Below are 8 point defects in crystals that contain platinum with their density of states near the Fermi level, maximum shift of a host atom and outward shift of the neighbours, all calculated with PBEsol using the unnamed plane-wave code.

```
crystal       crystal structure                                             defect  DOS within 0.4 eV of the Fermi level (states/eV per atom)  max. shift of a host atom (Å)  mean outward shift of neighbours (Å)
PtTe2                 CdI2 type                       Pt vacancy, cell of 26 atoms                                                       0.43                          0.128                                  0.13
CoPt3Si2Ge2                  Pm                Pt-on-Co antisite, cell of 32 atoms                                                       0.27                          0.155                                  0.08
PtSi                       Pnma                Si-on-Pt antisite, cell of 32 atoms                                                       0.29                          0.210                                  0.02
Al4CuPt                    R-3m        Al vacancy (10-fold site), cell of 23 atoms                                                       0.36                          0.126                                  0.00
Ti3Pd3Pt2Si8                 Pm  Pt-on-Pd antisite (6-fold site), cell of 32 atoms                                                       0.46                          0.121                                  0.00
PtRh                       R-3m                Rh-on-Pt antisite, cell of 32 atoms                                                       1.54                          0.020                                 -0.02
PtSn4                      Ccce                       Pt vacancy, cell of 29 atoms                                                       0.40                          0.124                                 -0.09
NiPtSi2                      Pm         Pt vacancy (site 3 of 3), cell of 23 atoms                                                       0.31                          0.133                                 -0.11
```

Crystals with a higher density of states near the Fermi level mostly have a smaller maximum shift of a host atom. Compare the Pt vacancy in PtTe2 and the Al vacancy in Al4CuPt: the Pt vacancy in PtTe2 has the higher density of states near the Fermi level (0.43 states/eV per atom, 0.36 states/eV per atom), but the larger maximum shift of a host atom (0.128 Å, 0.126 Å). The Rh-on-Pt antisite in PtRh has the highest density of states near the Fermi level in the table, 1.54 states/eV per atom. The Pt-on-Co antisite in CoPt3Si2Ge2 has the lowest density of states near the Fermi level, 0.27 states/eV per atom.